# Mean nearest-neighbour distance and density of crystals of space group P-4m2

Calculations with PET-OMat-S+D3(BJ) in UPET 0.3.1 gave the mean nearest-neighbour distance and density of 14 crystals of space group P-4m2. The table below shows the results. The mean atomic mass comes from the formula alone, not from the calculations.

```
crystal,mean atomic mass (u),mean nearest-neighbour distance (Å),density (g/cm³)
TiSiC2,25,1.936,3.557
Ga2SbAs,84,2.532,5.400
Zn2TeS,73,2.437,5.103
ZrHfS4,66,2.507,5.466
CuInS2,61,2.342,4.814
Ga2SbP,73,2.465,4.992
Ga3InSb4,101,2.684,5.556
HgPbTe2,166,2.932,6.689
In2SbAs,107,2.713,5.572
MgHgS2,72,2.469,5.005
InAlN2,42,1.977,5.489
Al2SbAs,63,2.529,4.026
HgZnTe2,130,2.697,6.868
BeCdSe2,70,2.354,5.259
```

Among these crystals, the density is highest for HgZnTe2 and lowest for TiSiC2. The values are 6.868 g/cm³ and 3.557 g/cm³. The density and the mean atomic mass tend to rise together. A higher density usually goes with a higher mean atomic mass. The tendency does not hold for InAlN2 and Ga2SbP. The density of InAlN2 is higher: 5.489 g/cm³ against 4.992 g/cm³. But its mean atomic mass is lower: 42 u against 73 u. The lower density of Ga2SbP compared with InAlN2 comes from the space its atoms occupy. The volume per atom is 24.30 Å³ for Ga2SbP and 12.84 Å³ for InAlN2. This outweighs the heavier atoms of Ga2SbP. The mean density is 6.220 g/cm³ for the 3 crystals that contain tellurium. It is 5.012 g/cm³ for the rest.